### Table of bulk modulus and density for crystals that contain copper

The table below lists 19 crystals that contain copper with their bulk modulus and density, all calculated with PBEsol in CP2K 2026.2.

```
crystal         structure  bulk modulus (GPa)  density (g/cm³)
CuRu            CsCl type                 247           10.915
CuPd2Sn            P4/mmm                 156           10.543
CuScO2               R-3m                 147            4.614
ZnCu            CsCl type                 138            8.617
Cu2O                Pn-3m                 125            6.138
ZnCuP        half-Heusler                 110            6.016
Al2Cu        antifluorite                 101            4.100
ScCu            CsCl type                 100            5.437
Al3Cu          Cu3Au type                  97            4.012
Al3Cu                C2/m                  96            4.012
Al3Cu              P4/mmm                  95            4.019
Al2CuAuS4             I-4                  88            4.754
CdCuAgSiS4            I-4                  77            4.513
Cu2GeSe2S            Imm2                  72            5.231
CaCu4Sb12            Im-3                  65            6.743
CuCl          zinc blende                  64            4.434
CuBr          zinc blende                  55            5.433
CuI           zinc blende                  49            5.922
LiCuHgPbTe4           I-4                  35            6.319
```

The density does not follow the bulk modulus in any clear way across these crystals. The extremes of the bulk modulus are CuRu at 247 GPa and LiCuHgPbTe4 at 35 GPa. For CuCl 64 GPa, CuBr 55 GPa, CuI 49 GPa, where only one element moves down the group, the bulk modulus goes down each time.